Calculated data: minimum direct gap and effective hole mass of 14 crystals that contain tin. Method: r2SCAN+rVV10. Program: VASP. The calculations use structures relaxed beforehand with rev-vdW-DF2.

```
crystal     structure  minimum direct gap (eV)  hole mass (mₑ)
GeSnO2           P4mm                     2.20            1.16
HfSnS4          P-3m1                     1.95            0.82
HfSnSeS3         P3m1                     1.88            0.34
ZrSnS4          P-3m1                     1.85            0.77
ZnSnO2         Cmc2_1                     1.68            0.66
NbSn2SbO6        Amm2                     1.44            0.56
PtSn2Se2S4      P-3m1                     1.44            1.12
ZrSn3Se5S3       P3m1                     1.22            0.85
MgGeSn4O6        P4mm                     1.09            1.67
SnS              Cmcm                     0.91            0.11
Sn4TeSe2S          Pm                     0.91            0.25
PtSnP2Se6          C2                     0.86            1.89
TiSnS4          P-3m1                     0.83            0.78
Ge3SnSe4       P2_1/m                     0.72            0.15
```

The largest minimum direct gap is that of GeSnO2, at 2.20 eV. The smallest minimum direct gap is that of Ge3SnSe4, at 0.72 eV. In this table, effective hole mass and minimum direct gap show no clear relation. For TiSnS4 0.83 eV, ZrSnS4 1.85 eV, HfSnS4 1.95 eV, only one element differs, going down its group. Each step raises the minimum direct gap. The effective hole mass is almost equal for ZrSnS4 (0.77 mₑ) and TiSnS4 (0.78 mₑ). The minimum direct gap is not: 1.85 eV against 0.83 eV.